# Worked example: the effective electron mass and band gap of crystals that contain caesium

In this example we consider 8 crystals that contain caesium. For each of them the effective electron mass and band gap were calculated at the PBEsol level using VASP 6.6.1, and the results are collected in the following table.

```
crystal                electron mass (mₑ)  band gap (eV)
Cs2SnPbBrCl5 (P4/mmm)               0.159           0.86
Cs2SnI4Cl2 (I4/mmm)                 0.289           0.36
Cs2Sn2Pb2O7 (P-3)                   1.020           2.83
Cs2SnPbBr5Cl (Amm2)                 0.153           0.79
CsRbTl2Cl6 (F-43m)                  0.255           0.69
Cs2TeBrCl5 (I4mm)                   0.571           2.37
Cs3I2Br (I4/mmm)                    0.352           3.86
CsReO4 (I4_1/amd)                   2.293           4.16
```

Of the crystals in the table, CsReO4 has the largest band gap, 4.16 eV, and Cs2SnI4Cl2 has the smallest, 0.36 eV. The table suggests a connection between effective electron mass and band gap. Crystals with a larger effective electron mass usually show a larger band gap as well. The tendency does not hold for every pair. Compare Cs2SnI4Cl2 and Cs2SnPbBrCl5: Cs2SnI4Cl2 has the larger effective electron mass (0.289 mₑ against 0.159 mₑ), while its band gap is smaller (0.36 eV against 0.86 eV). Averaged over the 5 crystals that contain chlorine, the band gap comes to 1.01 eV, compared with 3.62 eV for the others.